Listed here are 8 crystals that contain gallium together with their band gaps, which were obtained from ωB97X calculations in VASP. Structural relaxation had been carried out separately with r2SCAN, prior to the calculations reported here. The mean atomic mass is not a calculated result but follows directly from the chemical formula.

| crystal | band gap (eV) | mean atomic mass (u) |
|---|---|---|
| GaInN2 (Pmc2_1) | 6.1 | 53 |
| Al3Ga2As3P2 (R3m) | 7.8 | 51 |
| GaAs (zinc blende) | 5.5 | 72 |
| Al2GaAsP2 (P3m1) | 6.6 | 43 |
| GaAgO2 (R-3m) | 7.0 | 52 |
| NbGaO4 (P2/c) | 9.8 | 38 |
| Al2GaAg3O6 (C2/m) | 7.7 | 45 |
| GaN (wurtzite) | 8.2 | 42 |

With 9.8 eV, NbGaO4 shows the largest band gap in the table, while the smallest band gap, 5.5 eV, belongs to GaAs. Crystals with a higher mean atomic mass tend to have a smaller band gap. This does not hold for Al3Ga2As3P2 compared with Al2GaAsP2. With a higher mean atomic mass, 51 u versus 43 u, Al3Ga2As3P2 nonetheless has a larger band gap, 7.8 eV versus 6.6 eV. Averaged over the 3 entries that contain oxygen, the band gap is 8.2 eV, whereas the remaining crystals average 6.8 eV.